Using AM05 in SIESTA 5.4.2, I worked out the mean nearest-neighbour distance, band gap and density for 14 crystals that contain zinc, and these calculated values make up the table below. It should be said that the mean atomic mass is taken from the formula and is not an output of the calculations.

```
crystal   structure  mean nearest-neighbour distance (Å)  band gap (eV)  mean atomic mass (u)  density (g/cm³)
ZnAlRh2      P4/mmm                                2.572            0.0                 74.55              9.5
Ta2ZnO6    P4_2/mnm                                1.991            2.7                 58.14              8.4
Zn3Sn        I4/mmm                                2.872            0.0                 78.71              7.8
ZnTe      NiAs type                                2.857            0.0                 96.49              6.9
TiZn           R-3m                                2.715            0.0                 56.62              6.2
BaZn2As2     I4/mmm                                2.733            0.0                 83.59              6.2
ZnGeN2         P3m1                                1.883            0.0                 41.51              5.9
ZnCdTe2      P6_3mc                                2.704            0.9                108.25              5.6
Zn4Se3O       P-43m                                2.187            0.6                 64.30              5.5
CaZnTe2       P-31m                                2.995            0.0                 90.16              5.4
Zn2SeS          R3m                                2.350            1.7                 60.45              4.8
SrZnF4       Cmc2_1                                2.088            4.8                 38.17              4.5
Zn3CdS4       P-43m                                2.374            2.0                 54.60              4.3
MgZnO2       Pmc2_1                                1.977            2.1                 30.42              4.2
```

The mean nearest-neighbour distance is largest for CaZnTe2, at 2.995 Å, and smallest for ZnGeN2, at 1.883 Å. There is a general tendency for the mean nearest-neighbour distance to be larger where the mean atomic mass is higher. ZnCdTe2 goes against this. Its mean atomic mass is higher than that of Zn3Sn (108.25 u against 78.71 u), yet its mean nearest-neighbour distance is smaller (2.704 Å against 2.872 Å). Likewise, Zn4Se3O has a higher mean atomic mass than TiZn (64.30 u and 56.62 u respectively), but the mean nearest-neighbour distance of Zn4Se3O is smaller, with 2.187 Å against 2.715 Å.